# On the lattice thermal conductivity at 300 K, formation energy and minimum direct gap of crystals that contain aluminium

The table below lists the lattice thermal conductivity at 300 K, formation energy and minimum direct gap of 8 crystals that contain aluminium. All values were calculated with r2SCAN using the unnamed code. Not all of the crystals considered here are necessarily accessible in practice. Calculations of this kind do not decide that question, and some of the crystals exist only on paper.

| crystal | structure | lattice thermal conductivity at 300 K (W/(m K)) | formation energy (eV/atom) | minimum direct gap (eV) |
|---|---|---|---|---|
| LiAlO2 | P4_12_12 | 19.0 | −2.959 | 5.498 |
| Al4GaAs5 | I-4 | 46.7 | −0.597 | 2.282 |
| Sc3AlInN5 | R3m | 9.1 | −1.511 | 2.055 |
| Al2Ga2InN5 | Imm2 | 79.4 | −0.881 | 1.918 |
| GaAlP2 | I-42d | 44.8 | −0.634 | 1.914 |
| Al4GaSb5 | I-4 | 40.1 | −0.261 | 1.678 |
| AlGa4As2P3 | R3m | 32.0 | −0.531 | 1.607 |
| AlGa4As5 | R3m | 34.4 | −0.493 | 1.128 |

As a rule, though not without exceptions, the crystals with the higher formation energies are those with the smaller minimum direct gaps. The tendency does not hold for Al4GaAs5 and Al2Ga2InN5. Here Al4GaAs5 has the higher formation energy (−0.597 eV/atom, against −0.881 eV/atom for Al2Ga2InN5), but its minimum direct gap, 2.282 eV, is larger than the 1.918 eV found for Al2Ga2InN5. Of all entries, the formation energy of Al4GaSb5 is the highest, with −0.261 eV/atom. The formation energy of LiAlO2 is the lowest, with −2.959 eV/atom.